Point defects in crystals that contain antimony: gap between filled and empty levels and distance to the site's neighbours

For 7 point defects in crystals that contain antimony, the gap between filled and empty levels and distance to the site's neighbours were calculated with r2SCAN+D4, using the unnamed code, and the results are collected in the following table.

| crystal | crystal structure | defect | gap between filled and empty levels (eV) | mean distance to neighbours (Å) |
|---|---|---|---|---|
| Sr2Ca2BiSbO | I4mm | P-doped, cell of 35 atoms | 1.2 | 3.251 |
| SbS2 | – | Bi-doped, sheet, cell of 30 atoms | 0.2 | 2.926 |
| Ga3InSb4 | Cm | Cd-doped, cell of 32 atoms | 0.0 | 2.747 |
| In6SbAs5 | Pm | 16.7% Cd | 0.0 | 2.637 |
| AlGa2SbAs2 | P3m1 | 12.5% Zn | 0.0 | 2.522 |
| Al2In2SbAs3 | Pmm2 | P-doped, cell of 32 atoms | 0.9 | 2.495 |
| Al4SbAs2P | P-42m | N-doped, cell of 64 atoms | 0.8 | 2.017 |

A similar distance to the site's neighbours does not guarantee a similar gap between filled and empty levels: AlGa2SbAs2 with 12.5% Zn and P-doped Al2In2SbAs3, at 2.522 Å and 2.495 Å, have a gap between filled and empty levels of 0.0 eV and 0.9 eV respectively. Comparing the distance to the site's neighbours with the gap between filled and empty levels across the table reveals no consistent pattern.